For 13 point defects in crystals that contain molybdenum I calculated the defect formation energy and density of states near the Fermi level with PBE+D3(BJ), running the calculations in VASP 6.6.1. The results are in the table that follows.

```
crystal    crystal structure                                             defect  defect formation energy (eV)  DOS within 0.4 eV of the Fermi level (states/eV per atom)
NbMo3SeS7               P3m1   S-on-Mo antisite (site 1 of 3), cell of 36 atoms                           6.0                                                       0.30
VWMo2S8                   Cm         Mo vacancy (site 1 of 2), cell of 23 atoms                           5.8                                                       0.30
TaMo3S8                 Pmm2   S-on-Mo antisite (site 2 of 3), cell of 24 atoms                           5.6                                                       0.37
TaMoS4                 P-6m2                       Ta vacancy, cell of 23 atoms                           5.5                                                       0.28
MoAs2                 I4/mmm                   B interstitial, cell of 28 atoms                           3.8                                                       0.64
TaMoSe4                P-6m2                Se-on-Ta antisite, cell of 24 atoms                           3.7                                                       0.22
TaMo3Se8               P-6m2         Se vacancy (site 3 of 4), cell of 35 atoms                           3.2                                                       0.26
WMoTe4                P2_1/m                       Mo vacancy, cell of 23 atoms                           2.2                                                       0.44
TiMoSe4                P-6m2        Se vacancy (next to 3 Ti), cell of 23 atoms                           1.8                                                       0.30
NbW2MoS8                Pmm2   Mo-on-W antisite (site 2 of 2), cell of 24 atoms                          −0.2                                                       0.24
NbMoS4                 P-6m2                   O interstitial, cell of 25 atoms                          −0.3                                                       0.22
ReMoS4                  Pmma                Mo-on-Re antisite, cell of 24 atoms                          −1.8                                                       0.37
TiReMo2S8               Pmm2  Ti-on-Mo antisite (site 1 of 2), cell of 24 atoms                          −2.2                                                       0.31
```

As far as this table goes, the defect formation energy does not follow the density of states near the Fermi level in any recognisable way.

All defects here are neutral. Their energies refer to atoms exchanged with the pure elements.